Using VASP with PBE, mean nearest-neighbour distance, net spin moment per atom and density were computed for 12 crystals of space group P4/mmm, and these values make up the table below.

```
crystal	mean nearest-neighbour distance (Å)	net moment per atom (μB)	density (g/cm³)
Na5NiSO2	2.2128	0.11	2.3
Ca2VMnO6	2.0326	0.28	4.3
CoCu2Ag	2.5620	0.41	9.2
MnNi6Pd	2.5270	0.91	9.1
LaTiTeO2	2.3892	0.03	6.1
Fe4CoNi2Pt	2.5033	1.84	10.1
MnFe2Ni9	2.4944	1.20	8.6
La2TiMnO6	2.1056	0.29	6.5
Mn6GeSn	2.5969	1.60	8.2
Lu2Ga8Fe	2.7351	0.00	8.2
BaFe2SnO6	2.0910	0.67	6.5
EuBi2BrO4	2.4431	0.75	8.1
```

Reading down the column, Fe4CoNi2Pt has the highest density, 10.1 g/cm³, and Na5NiSO2 the lowest, 2.3 g/cm³. If the rows are compared pairwise, the one with the higher density usually also has the larger mean nearest-neighbour distance. Fe4CoNi2Pt runs against this trend. Its density is higher than that of Lu2Ga8Fe (10.1 g/cm³ against 8.2 g/cm³), yet its mean nearest-neighbour distance is smaller (2.5033 Å against 2.7351 Å). Splitting the table helps. For the 6 crystals that contain oxygen, the mean density is 5.6 g/cm³, and for the remaining ones it is 8.9 g/cm³.